Here 11 films with (010) faces are listed with mean nearest-neighbour distance and surface energy. These values were calculated in UPET 0.3.1 with PET-OMAD-S.

| crystal | crystal structure | film | mean nearest-neighbour distance (Å) | surface energy (J/m²) |
|---|---|---|---|---|
| CaMgSi(010) | Pnma | 8.8 Å | 2.7646 | 1.01 |
| Al3Ga2Sb2As3(010) | Cm | 6.3 Å | 2.4893 | 0.64 |
| Pb2SeS(010) | C2/m | 6.3 Å | 2.8138 | 0.62 |
| Ga3As2P(010) | Imm2 | 6.0 Å | 2.3873 | 0.69 |
| TiMo4(010) | Fmmm | 9.0 Å | 2.6466 | 2.72 |
| Si4GeC(010) | Imm2 | 5.4 Å | 2.1364 | 1.38 |
| AlCu3(010) | P2_1/m | 8.1 Å | 2.4475 | 1.74 |
| Cd2SnO4(010) | Pbam | 5.0 Å | 2.0905 | 0.93 |
| Zn2CdSe2S(010) | Cm | 6.1 Å | 2.3564 | 0.41 |
| Cd3TeSeS(010) | Imm2 | 8.8 Å | 2.5745 | 0.30 |
| NbSb2(010) | C2/m | 5.4 Å | 2.7676 | 1.31 |

No clear link between the surface energy and the mean nearest-neighbour distance appears in these data. Of the crystals in the table, TiMo4(010) has the highest surface energy, at 2.72 J/m². The lowest surface energy belongs to Cd3TeSeS(010), at 0.30 J/m².